## Status of the mean nearest-neighbour distance and lattice parameter c calculations for crystals of space group P-4m2

In this round I calculated mean nearest-neighbour distance and lattice parameter c for 6 crystals of space group P-4m2 using the unnamed code with r2SCAN, and I list the values here. The mean atomic mass column is taken from the formulas and not from any of the runs.

```
crystal	mean nearest-neighbour distance (Å)	mean atomic mass (u)	c (Å)
ZrSiC2	2.0032	35.83	4.8450
TaSiC2	1.9682	58.26	4.7570
ZrHfO4	2.0665	55.62	5.2154
TiSiC2	1.9415	24.99	4.6167
In2SbAs	2.7143	106.58	6.3369
HfSiC2	1.9967	57.65	4.7967
```

Whenever one crystal stands before another in the order of mean nearest-neighbour distance, it also stands before it in the order of lattice parameter c, for every pair in the table. Among these results, TiSiC2 has the smallest mean nearest-neighbour distance (1.9415 Å) and In2SbAs the largest mean nearest-neighbour distance (2.7143 Å). The mean nearest-neighbour distance shows no steady direction along TiSiC2 1.9415 Å, ZrSiC2 2.0032 Å, HfSiC2 1.9967 Å, where one element is replaced by the next one down its group.